The table holds calculated ionisation energy, electron affinity and mean nearest-neighbour distance. It covers 11 single layers. The calculations used revPBE+D3(BJ) in VASP 6.6.1.

```
crystal    ionisation energy (eV)  electron affinity (eV)  mean nearest-neighbour distance (Å)
Si2CO2                       7.06                   4.309                                 1.72
PbI2                         6.23                   3.521                                 3.24
GaSe                         5.77                   3.583                                 2.46
BN                           5.71                   1.093                                 1.45
BiSbTeSe2                    5.43                   4.433                                 2.89
AlB2N3                       5.32                   1.512                                 1.52
Sb2TeSe2                     5.28                   4.343                                 2.86
AlN                          5.20                   2.249                                 1.80
Al2BN3                       5.20                   1.941                                 1.58
Bi2PICl2                     4.99                   3.755                                 2.74
Sb2PICl2                     4.89                   3.844                                 2.66
```

As a rule, the mean nearest-neighbour distance is larger where the electron affinity is larger. The rule is not strict. An exception: Si2CO2 has a larger electron affinity than PbI2 (4.309 eV against 3.521 eV). Its mean nearest-neighbour distance is smaller all the same (1.72 Å against 3.24 Å).